Crystals that contain strontium, with calculated volume per atom, formation energy and density of states near the Fermi level

Each row of the table is one of 14 crystals that contain strontium, and the columns give its volume per atom, formation energy and density of states near the Fermi level. The numbers were calculated in the unnamed code with r2SCAN.

```
crystal,volume per atom (Å³),formation energy (eV/atom),DOS within 0.2 eV of the Fermi level (states/eV per atom)
SrZnSi (P6_3/mmc),23.83,-0.5190,0.2
BaSrHfNbO6 (F-43m),13.87,-3.3314,0.2
SrTaO3 (cubic perovskite),13.10,-3.1187,0.2
SrCaTa2O6 (P4/mmm),12.91,-3.0631,0.2
SrSnP (P4/nmm),28.70,-0.8781,0.3
SrLaZr2O6 (I-42m),13.96,-3.5015,0.4
SrHgF3 (R3c),18.80,-2.7551,0.4
SrTa2SnO6 (P4/mmm),13.15,-2.5884,0.4
Sr2ZnPd2 (C2/c),24.00,-0.6131,0.4
SrSc2NbO6 (R32),12.75,-3.1438,0.5
SrCd4 (I4/mmm),26.72,-0.2747,0.5
Sr2ZnPt (R3m),33.24,-0.6526,0.5
Sr2MgReS6 (Fm-3m),22.05,-1.1954,0.6
Sr2MgReSe6 (Fm-3m),25.55,-0.9526,0.8
```

Of the crystals listed, SrCd4 has the highest formation energy (−0.2747 eV/atom) and SrLaZr2O6 the lowest (−3.5015 eV/atom). As a rule, the volume per atom is larger where the formation energy is higher. This is a tendency, not a strict law.

SrCaTa2O6 and SrLaZr2O6 are an example where the tendency fails: the formation energy of SrCaTa2O6 is higher (−3.0631 eV/atom against −3.5015 eV/atom), and still its volume per atom, 12.91 Å³, is smaller than the 13.96 Å³ found for SrLaZr2O6. The mean formation energy is −3.1245 eV/atom among the 6 crystals that contain oxygen and −0.9801 eV/atom among the others. Keep in mind that these calculations say nothing about whether each crystal can be made. Some have never been made and exist only on paper.